# Band gaps across a set of crystals of 5 elements

The entries of the following table give the band gaps of 8 crystals of 5 elements, as computed with rSCAN in GPAW. Structural relaxation had been carried out with PBEsol before the properties were calculated. Of the quantities in the table, the mean atomic mass is the one that follows from the formula rather than from a calculation.

| crystal | band gap (eV) | mean atomic mass (u) |
|---|---|---|
| KPH2SO3 (Cm) | 5.27 | 19 |
| ScAlGaBiO6 (R3) | 3.39 | 45 |
| ZrTiSi2N4O2 (P1) | 3.16 | 28 |
| LaScAlInO6 (I-4) | 2.44 | 42 |
| ScAlGaIn3N6 (Cm) | 1.35 | 48 |
| AlGaIn4As2P4 (C222) | 1.15 | 69 |
| ScGa2In3Cu6O12 (P-31m) | 0.94 | 46 |
| ZrTi2Ta2VC6 (P3m1) | 0.00 | 56 |

In these crystals, a larger band gap generally goes along with a lower mean atomic mass. A counterexample is provided by ScAlGaBiO6, whose band gap of 3.39 eV is larger than the 3.16 eV of ZrTiSi2N4O2, while its mean atomic mass of 45 u is higher than that of ZrTiSi2N4O2, which is 28 u. Of the crystals listed, KPH2SO3 has the largest band gap (5.27 eV), while the smallest band gap belongs to ZrTi2Ta2VC6 (0.00 eV). The 5 crystals that contain oxygen have a mean band gap of 3.04 eV, while the mean for the remaining crystals is 0.83 eV.